## Table of maximum atomic spin moments for crystals that contain titanium

Calculated values of the maximum atomic spin moments for 6 crystals that contain titanium are collected in the table. The calculations used r2SCAN in VASP 6.6.1. The crystal structures were relaxed beforehand with rev-vdW-DF2, a different method from the one used for these values. Mean atomic masses come straight from the formula, not from the calculations.

```
crystal      structure  max. spin moment of an atom (μB)  mean atomic mass (u)
TiSbO3            P4mm                               0.6                  43.5
ZrTiCl6          P-31m                               0.6                  44.0
TiCrS4            P2/m                               2.6                  38.0
Ti2Si3Sn2C3        R3m                               0.5                  45.3
Ti2VMoSe8         P2/m                               1.4                  72.9
TiMnBr2O2         Pmm2                               4.4                  49.1
```

Looking at the maximum atomic spin moment column, the largest value belongs to TiMnBr2O2 (4.4 μB) and the smallest to Ti2Si3Sn2C3 (0.5 μB). Sorting by mean atomic mass does not bring the maximum atomic spin moment into any recognisable order for this set.